# Point defects in crystals that contain phosphorus: computed change in volume per atom, maximum gap near the Fermi level and distance to the site's neighbours

This table holds 13 point defects in crystals that contain phosphorus. Its columns give the change in volume per atom, maximum gap near the Fermi level and distance to the site's neighbours. All values came from PBEsol calculations in VASP.

| crystal | crystal structure | defect | change in volume (%) | max. gap near the Fermi level (eV) | mean distance to neighbours (Å) |
|---|---|---|---|---|---|
| Al5Sb2P3 | I-4m2 | 20% Zn | −1.3 | 0.238 | 2.3839 |
| AlInP2 | P-4m2 | Si-doped, cell of 32 atoms | −0.7 | 0.995 | 2.3106 |
| GaInP2 | R3m | 14.3% Mg | −0.7 | 0.729 | 2.4736 |
| Al5GaP6 | Pm | S-doped, cell of 24 atoms | −0.7 | 1.275 | 2.4257 |
| AlGa2InP4 | Cm | 12.5% Ge | 0.5 | 0.392 | 2.4161 |
| Al3AsP2 | C222 | Ti-doped, cell of 24 atoms | 0.7 | 1.077 | 2.4291 |
| Al3As2P | P3m1 | Ge-doped, +1.2% biaxial strain in the (0001) plane, cell of 24 atoms | 0.7 | 1.055 | 2.4676 |
| Al2AsP | P-4m2 | 12.5% Te | 1.1 | 1.162 | 2.6872 |
| Al2Ga3InP6 | Pmm2 | Cd-doped, cell of 24 atoms | 1.5 | 1.111 | 2.5076 |
| Ga5InAs3P3 | Pm | S-doped, cell of 24 atoms | 1.5 | 0.347 | 2.5116 |
| Mg3P2 | Pn-3m | 12.5% Se | 1.6 | 0.337 | 2.7602 |
| Al4As3P | Amm2 | Te-doped, cell of 32 atoms | 1.8 | 1.272 | 2.6953 |
| Ga3As2P | P3m1 | Se-doped, cell of 36 atoms | 1.9 | 0.402 | 2.5631 |

The largest maximum gap near the Fermi level belonged to S-doped Al5GaP6. It came to 1.275 eV. The smallest belonged to Al5Sb2P3 with 20% Zn, at 0.238 eV. We looked for a link between distance to the site's neighbours and maximum gap near the Fermi level. The table showed none that was clear.